**Calculated mean nearest-neighbour distance and maximum zone-centre phonon frequency without LO shift of crystals of two elements**

For 7 crystals of two elements we tabulate the mean nearest-neighbour distance and maximum zone-centre phonon frequency without LO shift. These are computed results, obtained with r2SCAN+rVV10 using VASP 6.6.1.

| crystal | mean nearest-neighbour distance (Å) | max. phonon at Γ, no LO shift (cm⁻¹) |
|---|---|---|
| CoPt (CsCl type) | 2.6110 | 202 |
| MgAu (CsCl type) | 2.8198 | 207 |
| InSe (P-6m2) | 2.6468 | 229 |
| WGe2 (I4/mmm) | 2.6675 | 275 |
| WP2 (I4/mmm) | 2.5968 | 329 |
| GeS (Pnma) | 2.4275 | 340 |
| AuCl (P4_2/ncm) | 2.3305 | 340 |

The mean nearest-neighbour distance ranges from 2.3305 Å for AuCl up to 2.8198 Å for MgAu. There is a tendency, rather than a strict rule, for a larger mean nearest-neighbour distance to accompany a lower maximum zone-centre phonon frequency without LO shift. The trend does not hold for WGe2 and CoPt. Although the mean nearest-neighbour distance of WGe2 is larger (2.6675 Å against 2.6110 Å), its maximum zone-centre phonon frequency without LO shift of 275 cm⁻¹ is higher than the 202 cm⁻¹ of CoPt. With mean nearest-neighbour distances of 2.6110 Å and 2.5968 Å, CoPt and WP2 are close in this respect, yet the maximum zone-centre phonon frequency without LO shift is 202 cm⁻¹ for the one and 329 cm⁻¹ for the other.